## The band gaps of crystals that contain indium

We look at the band gaps of 10 crystals that contain indium. The numbers are calculated, not measured. The method is PBE, and the program is CP2K. Structure relaxation was done separately, with PBEsol. The column for mean atomic mass comes from the chemical formula alone.

```
crystal       structure  mean atomic mass (u)  band gap (eV)
InCu2Au2Sn         I4mm                   126            0.0
In2CoNi          P4/mmm                    87            0.0
ZrHf6InN8         Fm-3m                    87            0.0
CrInFeCu           P4mm                    72            0.0
Zr4AlInN2         P-6m2                    67            0.0
GaInN2             R-3m                    53            0.5
ScGaIn2N4          R-3m                    50            1.2
Y3Al2GaIn2N8         Cm                    46            1.3
ScGaIn2O6         P-6m2                    44            1.9
Sc3In2N5         I4/mmm                    43            0.3
```

Crystals with a larger band gap mostly have a lower mean atomic mass. This is a tendency, not a strict rule. One exception is ScGaIn2N4 against Sc3In2N5. ScGaIn2N4 has the larger band gap (1.2 eV against 0.3 eV). Yet its mean atomic mass is higher: 50 u against 43 u. Among the crystals that contain gallium, 4 in all, the mean band gap is 1.2 eV. Among the remaining ones it is 0.0 eV.